I ran revPBE calculations in FLEUR MaX-R8.1 for 6 crystals of space group R3m, and the table below gives the density of states near the Fermi level and Fermi velocity that came out of them. The geometries come from an earlier relaxation with PBE, not from these calculations. Unlike the other columns, the mean atomic mass was not calculated but simply taken from the formula.

| crystal | mean atomic mass (u) | DOS within 0.2 eV of the Fermi level (states/eV per atom) | mean Fermi velocity (×10⁵ m/s) |
|---|---|---|---|
| YbTlSeS | 122.12 | 1.79 | 1.05 |
| CdCuS2 | 60.02 | 0.60 | 3.59 |
| In2Ag | 112.50 | 0.43 | 9.65 |
| HfMoCN | 75.11 | 0.40 | 5.08 |
| CrMoCN | 43.49 | 0.39 | 3.45 |
| ZrMoCN | 53.30 | 0.39 | 4.85 |

The mean density of states near the Fermi level is 0.39 states/eV per atom for the 3 crystals that contain molybdenum and 0.94 states/eV per atom for all the others. The mean atomic mass follows the density of states near the Fermi level fairly well, in the sense that crystals whose density of states near the Fermi level is higher mostly have a higher mean atomic mass too. An example that does not follow the pattern is CdCuS2, whose density of states near the Fermi level of 0.60 states/eV per atom exceeds the 0.43 states/eV per atom of In2Ag, while the mean atomic mass of CdCuS2 (60.02 u) is lower than that of In2Ag (112.50 u).